## Density of states near the Fermi level, Drude plasma energy and product of resistivity and mean free path in a set of crystals that contain thallium

For 7 crystals that contain thallium, the density of states near the Fermi level, Drude plasma energy and product of resistivity and mean free path were calculated with PBEsol, using VASP 6.6.1, and are listed in the table.

```
crystal,DOS within 0.2 eV of the Fermi level (states/eV per atom),Drude plasma energy (eV),resistivity × mean free path (×10⁻¹⁶ Ω m²)
TlCu2Te2 (I4/mmm),0.322,3.7,23.13
MgTl (CsCl type),0.378,9.0,8.72
La3TlC (Pm-3m),0.731,3.0,21.61
Li2TlAu (F-43m),0.302,7.1,10.42
Ti3TlC (Pm-3m),0.805,2.7,15.76
GaTlTe2 (R-3m),0.352,4.1,22.03
TlCo2Se2 (I4/mmm),0.760,3.6,14.88
```

In most cases, a crystal whose density of states near the Fermi level is higher has a lower Drude plasma energy. For MgTl and TlCu2Te2, the relation is reversed. The density of states near the Fermi level of MgTl is higher (0.378 states/eV per atom against 0.322 states/eV per atom), but its Drude plasma energy is higher (9.0 eV against 3.7 eV). The density of states near the Fermi level is highest for Ti3TlC and lowest for Li2TlAu, with values of 0.805 states/eV per atom and 0.302 states/eV per atom.